## Formation energy, volume per atom and net spin moment per atom in crystals that contain sulfur, calculated values

Below are 10 crystals that contain sulfur. The columns give their formation energy, volume per atom and net spin moment per atom. These values come from PBE+U calculations in VASP 6.6.1. The column for mean atomic mass needs no calculation. It follows directly from the formula.

| crystal | formation energy (eV/atom) | mean atomic mass (u) | volume per atom (Å³) | net moment per atom (μB) |
|---|---|---|---|---|
| EuGd2S4 (I-42d) | −2.342 | 85 | 22.34 | 3.0 |
| Gd3ZnGaS7 (P6_3) | −1.812 | 69 | 21.85 | 1.8 |
| RbK2GdS3 (P2_13) | −1.558 | 60 | 30.14 | 1.0 |
| Ba4EuHf4S13 (I4/mmm) | −2.127 | 83 | 25.72 | 0.3 |
| VS2O6 (P2_1/c) | −1.855 | 23 | 15.14 | 0.1 |
| Mn3PbSO8 (Fdd2) | −1.576 | 41 | 13.37 | 0.0 |
| KFeS2O8 (C2/m) | −2.001 | 24 | 14.58 | 0.0 |
| Sr4Mn6SO16 (Fmm2) | −2.322 | 36 | 15.94 | 0.0 |
| Mn2SO4F2 (C2/c) | −2.289 | 27 | 11.12 | 0.0 |
| NaFeS2O8 (P-3m1) | −1.916 | 23 | 13.25 | 0.0 |

The net spin moment per atom mostly grows with the volume per atom. A few crystals may break this pattern. An exception: RbK2GdS3 has a volume per atom of 30.14 Å³, above the 22.34 Å³ of EuGd2S4. Its net spin moment per atom, 1.0 μB, is smaller than the 3.0 μB of EuGd2S4. Compare also Ba4EuHf4S13 with Gd3ZnGaS7. The volume per atom is larger for Ba4EuHf4S13, at 25.72 Å³ against 21.85 Å³. The net spin moment per atom does not follow. For Ba4EuHf4S13 it is 0.3 μB, and for Gd3ZnGaS7 it is 1.8 μB, so it is smaller for Ba4EuHf4S13. 3 crystals contain gadolinium. Their mean net spin moment per atom is 1.9 μB. The mean for the others is 0.1 μB.